# Results for crystals with the antifluorite structure: mean nearest-neighbour distance, elastic constant C11, band gap and density

Here we summarize LDA calculations in Quantum ESPRESSO of the mean nearest-neighbour distance, elastic constant C11, band gap and density for 9 crystals with the antifluorite structure.

```
crystal	mean nearest-neighbour distance (Å)	C11 (GPa)	band gap (eV)	density (g/cm³)
Li2S	2.411	92	3.12	1.77
K2Se	3.217	34	2.09	2.55
K2O	2.669	76	2.05	2.67
K2Te	3.431	27	2.15	2.75
Na2Te	3.082	38	2.05	3.20
Rb2Te	3.578	23	1.81	3.52
Cs2Te	3.727	19	1.74	4.10
Ag2Te	2.820	70	0.00	8.26
Ag2O	2.415	167	0.00	8.87
```

On the whole, a larger mean nearest-neighbour distance goes with a lower elastic constant C11, but not in every case. The trend does not hold for Ag2O and Li2S. With 2.415 Å against 2.411 Å, Ag2O has the larger mean nearest-neighbour distance, and still its elastic constant C11, at 167 GPa, is higher than that of Li2S, at 92 GPa. The elastic constant C11 is highest for Ag2O, with 167 GPa, and lowest for Cs2Te, with 19 GPa. Band gaps from LDA are usually on the small side compared with measured values.